The table below gives the band gap, density and volume per atom of 15 crystals of 5 elements, as calculated with PBE in GPAW. The mean atomic mass is listed for reference. It follows from the formula and is not a result of the calculations.

| crystal | band gap (eV) | mean atomic mass (u) | density (g/cm³) | volume per atom (Å³) |
|---|---|---|---|---|
| Y3Sc2Al6InN12 (P31m) | 1.992 | 33.39 | 4.1 | 13.57 |
| SrCaZrTiO6 (F-43m) | 2.448 | 36.28 | 4.6 | 13.08 |
| NaLiNbVS6 (R3) | 0.706 | 36.61 | 2.6 | 23.20 |
| KLaMgMoO6 (F-43m) | 1.933 | 39.43 | 5.2 | 12.54 |
| KLaHfTiO6 (F-43m) | 2.374 | 50.04 | 6.3 | 13.16 |
| ZnBe5Cd3Hg3S12 (P31m) | 0.846 | 59.76 | 4.8 | 20.52 |
| HfTi2VSi4Ge4 (C222) | 0.000 | 60.67 | 6.6 | 15.33 |
| TaNbWMoN4 (Pmm2) | 0.000 | 76.21 | 12.0 | 10.56 |
| BaPbBiSbS6 (Cm) | 0.000 | 86.76 | 5.3 | 27.08 |
| SrTiSnPbSe6 (F-43m) | 0.000 | 93.52 | 5.6 | 27.76 |
| Ca2Cd2SbAsI2 (Fmm2) | 1.129 | 94.43 | 3.7 | 42.24 |
| CsKBa4As2Br4 (Imm2) | 1.073 | 99.23 | 4.0 | 41.02 |
| CsK3Ag2BiSb (Pm) | 0.869 | 99.59 | 4.3 | 38.35 |
| Zn4Hg4Te3SeS4 (P3m1) | 0.000 | 103.37 | 6.3 | 27.33 |
| CsRbCdSnI6 (P2/m) | 0.846 | 121.09 | 4.4 | 45.39 |

The volume per atom is largest for CsRbCdSnI6 (45.39 Å³) and smallest for TaNbWMoN4 (10.56 Å³). A tendency can be seen for the volume per atom to be larger where the mean atomic mass is higher. Against this tendency, TaNbWMoN4 has a higher mean atomic mass than NaLiNbVS6 (76.21 u against 36.61 u) and still a smaller volume per atom (10.56 Å³ against 23.20 Å³). Likewise, KLaMgMoO6 does not follow the tendency when set beside Y3Sc2Al6InN12. At 39.43 u, its mean atomic mass is higher than the 33.39 u of Y3Sc2Al6InN12, while its volume per atom (12.54 Å³) is smaller than that of Y3Sc2Al6InN12 (13.57 Å³). For SrTiSnPbSe6 and Ca2Cd2SbAsI2, the mean atomic mass is nearly the same, 93.52 u against 94.43 u. Their volumes per atom, however, are clearly different, 27.76 Å³ against 42.24 Å³. The 3 crystals that contain caesium have a mean volume per atom of 41.59 Å³, and the others one of 20.53 Å³.